For 8 crystals of space group P4_2/mnm, the table reports the effective electron mass, refractive index and static permittivity. These are calculated values: VASP was used with PBEsol throughout.

```
crystal,electron mass (mₑ),long-wavelength refractive index,static relative permittivity
MgO,0.35,1.7,5.67
BeO,0.58,1.7,6.91
SiO2,0.43,1.9,10.60
MgP2O6,0.47,1.9,17.48
HfO2,0.73,2.2,26.11
MgTa2O6,1.65,2.3,30.14
Ta2ZnO6,0.91,2.4,36.97
MgNb2O6,1.29,2.4,56.90
```

MgTa2O6 has the largest effective electron mass in this set, 1.65 mₑ, while MgO has the smallest, 0.35 mₑ. There is a tendency, with some exceptions, for the effective electron mass to be larger in crystals where the static permittivity is higher. SiO2 and BeO go against this tendency. The static permittivity of SiO2 (10.60) is higher than that of BeO (6.91), yet its effective electron mass (0.43 mₑ) is smaller than the effective electron mass of BeO (0.58 mₑ).